### Crystals that contain fluorine: minimum direct gaps

Calculated with B3LYP in Quantum ESPRESSO 7.5: minimum direct gaps of 6 crystals that contain fluorine. Structures come from an earlier relaxation with r2SCAN. The mean atomic mass is not a calculated result. It follows from the formula.

| crystal | minimum direct gap (eV) | mean atomic mass (u) |
|---|---|---|
| Cs2PtF6 (P-3m1) | 5.1 | 63.88 |
| KF (rock salt) | 8.5 | 29.05 |
| LiF (rock salt) | 12.1 | 12.97 |
| LiF (CsCl type) | 11.4 | 12.97 |
| LiF (zinc blende) | 10.4 | 12.97 |
| LiF (wurtzite) | 10.4 | 12.97 |

LiF (rock salt) has the largest minimum direct gap in the table, 12.1 eV. Cs2PtF6 has the smallest, 5.1 eV. Minimum direct gap and mean atomic mass tend to move in opposite directions. A larger minimum direct gap usually comes with a lower mean atomic mass.